# Maximum zone-centre phonon frequency without LO shift, effective electron mass, effective hole mass and electronic permittivity in a set of crystals that contain zinc

This table collects calculated maximum zone-centre phonon frequency without LO shift, effective electron mass, effective hole mass and electronic permittivity for 6 crystals that contain zinc, obtained with r2SCAN+D4 in the unnamed code.

| crystal | structure | max. phonon at Γ, no LO shift (cm⁻¹) | electron mass (mₑ) | hole mass (mₑ) | electronic relative permittivity |
|---|---|---|---|---|---|
| Mg2ZnO3 | P-3m1 | 640.0 | 0.338 | 1.108 | 3.447 |
| SrZn2O3 | Immm | 592.6 | 0.303 | 1.036 | 4.139 |
| Zn2GaPN4 | I-4 | 894.0 | 0.301 | 1.005 | 5.103 |
| Ca2ZnO3 | P-3m1 | 538.2 | 0.406 | 0.922 | 3.924 |
| MgZnCd2S4 | Pm | 344.1 | 0.205 | 0.538 | 4.935 |
| Mg3Zn2CdSe3S3 | P31m | 347.5 | 0.182 | 0.405 | 4.927 |

Crystals with a larger effective hole mass mostly have a higher maximum zone-centre phonon frequency without LO shift as well. An exception is Mg2ZnO3, whose effective hole mass of 1.108 mₑ is larger than that of Zn2GaPN4 (1.005 mₑ), while its maximum zone-centre phonon frequency without LO shift, 640.0 cm⁻¹, is lower than that of Zn2GaPN4, 894.0 cm⁻¹. On average, the maximum zone-centre phonon frequency without LO shift is 443.9 cm⁻¹ for the 3 crystals that contain magnesium and 674.9 cm⁻¹ for the rest.

Some of the crystals considered here exist only on paper, and the calculations do not show whether all of them can be made.